For 12 crystals with the rock-salt structure, the band gaps come from calculations with PBEsol0 in PySCF. The table collects them. The crystal structures were relaxed beforehand with another method, PBEsol. The formula alone gives the mean atomic mass. No calculation was needed for it.

```
crystal  band gap (eV)  mean atomic mass (u)
LiH              3.899                  3.97
BaTe             2.556                132.47
LiCl             8.502                 21.20
LiBr             6.851                 43.42
SrTe             3.089                107.61
LiI              5.918                 66.92
SrSe             4.032                 83.30
PbSe             1.048                143.09
AlN              6.582                 20.49
CaTe             2.868                 83.84
LiF             12.103                 12.97
AgCl             2.322                 71.66
```

The band gap ranges from 1.048 eV for PbSe to 12.103 eV for LiF. As a tendency, the band gap is smaller in crystals whose mean atomic mass is higher. An exception to the trend: LiBr has a higher mean atomic mass than LiH (43.42 u against 3.97 u), but a larger band gap (6.851 eV against 3.899 eV).